### Calculated Debye temperature, lattice parameter a and maximum zone-centre phonon frequency without LO shift: crystals of space group Pm that contain sulfur

Calculated Debye temperature, lattice parameter a and maximum zone-centre phonon frequency without LO shift are given here for 9 crystals of space group Pm that contain sulfur. The method is Stillinger-Weber, and the program is LAMMPS.

| crystal | elastic Debye temperature (K) | a (Å) | max. phonon at Γ, no LO shift (cm⁻¹) |
|---|---|---|---|
| Cd6TeSe3S2 | 260.00 | 7.43 | 360 |
| Zn3Cd3Te4S2 | 240.34 | 7.41 | 402 |
| Zn6Te3Se2S | 281.94 | 7.21 | 416 |
| Cd4Hg4SeS7 | 249.75 | 6.79 | 371 |
| Zn5HgS6 | 282.91 | 6.74 | 466 |
| Zn2Hg2Se3S | 223.69 | 6.73 | 405 |
| Zn2Cd2Se3S | 289.80 | 6.68 | 417 |
| Zn3HgSeS3 | 269.17 | 6.47 | 449 |
| Zn3CdSeS3 | 324.43 | 6.46 | 452 |

The table shows a tendency. As the Debye temperature grows, the maximum zone-centre phonon frequency without LO shift mostly grows as well. The tendency fails for Cd6TeSe3S2 and Zn2Hg2Se3S. The Debye temperature is 260.00 K for Cd6TeSe3S2 and 223.69 K for Zn2Hg2Se3S. The maximum zone-centre phonon frequency without LO shift is 360 cm⁻¹ for Cd6TeSe3S2 and 405 cm⁻¹ for Zn2Hg2Se3S, so that of Cd6TeSe3S2 is lower. The Debye temperature is highest for Zn3CdSeS3 (324.43 K). It is lowest for Zn2Hg2Se3S (223.69 K).